**Calculated density of states near the Fermi level and Fermi velocity of crystals of two elements**

The following table contains calculated values of the density of states near the Fermi level and Fermi velocity for 19 crystals of two elements. The calculations were carried out in Quantum ESPRESSO with TPSS. Prior to these calculations, all structures were relaxed with PBEsol. The values of the mean atomic mass follow directly from the chemical formula and are not calculated results.

| crystal | structure | mean atomic mass (u) | DOS within 0.2 eV of the Fermi level (states/eV per atom) | mean Fermi velocity (×10⁵ m/s) |
|---|---|---|---|---|
| KC | zinc blende | 25.6 | 3.50 | 0.829 |
| NiO | zinc blende | 37.3 | 0.76 | 2.241 |
| FeSi | rock salt | 42.0 | 1.35 | 3.144 |
| TiSi | P6_3/mmc | 38.0 | 0.26 | 3.345 |
| FeSi | P6_3/mmc | 42.0 | 0.89 | 3.392 |
| NbRu | CsCl type | 97.0 | 1.51 | 3.509 |
| TaRu | CsCl type | 141.0 | 1.47 | 3.529 |
| TiNb | Cmmm | 70.4 | 1.60 | 3.836 |
| FeCo | P2_1/m | 57.4 | 0.72 | 3.862 |
| MoP | rock salt | 63.5 | 1.20 | 3.888 |
| MoP | P6_3/mmc | 63.5 | 0.96 | 3.915 |
| NbRe3 | Cmmm | 162.9 | 0.94 | 5.382 |
| LaH2 | fluorite | 47.0 | 0.30 | 5.417 |
| AlRu | CsCl type | 64.0 | 0.78 | 5.614 |
| CoSi | zinc blende | 43.5 | 0.47 | 6.011 |
| ReW2 | Fmmm | 184.6 | 0.74 | 6.788 |
| WP | WC type | 107.4 | 0.38 | 6.811 |
| NbMo3 | Cmmm | 95.2 | 0.49 | 7.187 |
| NbW3 | Cmmm | 161.1 | 0.40 | 7.481 |

NbW3 is found to have the highest Fermi velocity in the table (7.481 ×10⁵ m/s), while KC has the lowest (0.829 ×10⁵ m/s). A higher Fermi velocity tends to go with a higher mean atomic mass in this table. An exception is found in CoSi and NbRu: CoSi has the higher Fermi velocity of the two (6.011 ×10⁵ m/s against 3.509 ×10⁵ m/s), yet its mean atomic mass is lower than that of NbRu (43.5 u against 97.0 u). LaH2 and TaRu constitute a further counterexample. The higher Fermi velocity is obtained for LaH2, at 5.417 ×10⁵ m/s compared with 3.529 ×10⁵ m/s for TaRu. Nevertheless, the mean atomic mass of LaH2 (47.0 u) is lower than the 141.0 u calculated for TaRu. The Fermi velocity is nearly the same for NbRe3 and LaH2, at 5.382 ×10⁵ m/s and 5.417 ×10⁵ m/s. Their mean atomic mass, however, is 162.9 u and 47.0 u. A mean Fermi velocity of 7.027 ×10⁵ m/s is found for the 3 crystals that contain tungsten, compared with 4.069 ×10⁵ m/s for the rest.